**The volume per atom and density of crystals of space group Pmmn**

We calculated the volume per atom and density of 12 crystals of space group Pmmn with PBEsol, using Quantum ESPRESSO, and collect the results here. Only the mean atomic mass is not a calculated result. It is obtained from the chemical formula.

| crystal | volume per atom (Å³) | density (g/cm³) | mean atomic mass (u) |
|---|---|---|---|
| CaMgO2 | 11.5 | 3.48 | 24.1 |
| V2O5 | 12.6 | 3.41 | 26.0 |
| Al2RuN3 | 8.8 | 6.20 | 32.8 |
| BaSrO4 | 15.0 | 5.35 | 48.2 |
| ZrNbN2 | 11.1 | 7.97 | 53.0 |
| AlCu3 | 12.0 | 7.54 | 54.4 |
| Ta2O5 | 13.8 | 7.60 | 63.1 |
| Cu3Ge | 12.3 | 8.90 | 65.8 |
| Ta2S5 | 26.3 | 4.71 | 74.6 |
| Ta2Se5 | 30.9 | 5.81 | 108.1 |
| PtRu5 | 13.6 | 14.29 | 116.7 |
| CuPt | 13.3 | 16.14 | 129.3 |

The density is highest for CuPt, with 16.14 g/cm³, and lowest for V2O5, with 3.41 g/cm³. There is a tendency for the density and the mean atomic mass to rise together, so a higher density usually comes with a higher mean atomic mass. One exception is ZrNbN2, with a density of 7.97 g/cm³ and a mean atomic mass of 53.0 u, compared with Ta2S5, with a density of 4.71 g/cm³ and a mean atomic mass of 74.6 u. Its density is higher, but its mean atomic mass is lower. For Ta2S5 the atoms are heavier than for ZrNbN2, but the volume per atom is larger as well, 26.3 Å³ against 11.1 Å³. This extra room is what makes Ta2S5 the less dense crystal. In the series Ta2O5 7.60 g/cm³, Ta2S5 4.71 g/cm³, Ta2Se5 5.81 g/cm³, with one element changing down its group, the density does not follow a single direction. Averaged over the 3 crystals that contain copper, the density is 10.86 g/cm³. For the rest of the table it is 6.54 g/cm³.